The following values of volume per atom and lattice parameter b for 8 crystals of space group P2 that contain oxygen are calculated, not measured. The calculations used PBE as implemented in GPAW 26.7.0.

| crystal | volume per atom (Å³) | b (Å) |
|---|---|---|
| ZrHfTiGeO8 | 12.853 | 5.507 |
| SiGe3O8 | 9.148 | 5.335 |
| ZrTiGe2O8 | 11.994 | 5.441 |
| HfSiGeO6 | 18.672 | 6.173 |
| Zr2TiSi3O12 | 16.477 | 5.776 |
| SiGeSnO6 | 17.790 | 6.054 |
| CaHfTa2O8 | 12.739 | 5.845 |
| TiSiO4 | 16.567 | 5.398 |

- In terms of lattice parameter b, HfSiGeO6 comes top with 6.173 Å and SiGe3O8 bottom with 5.335 Å.
- Crystals with a larger volume per atom generally have a larger lattice parameter b as well, though not without exception.
- TiSiO4 does not follow this pattern: its volume per atom is larger than that of CaHfTa2O8 (16.567 Å³ against 12.739 Å³), yet its lattice parameter b is smaller (5.398 Å against 5.845 Å).
- Among the 4 crystals that contain titanium, the lattice parameter b averages 5.530 Å. Among the remaining crystals it averages 5.852 Å.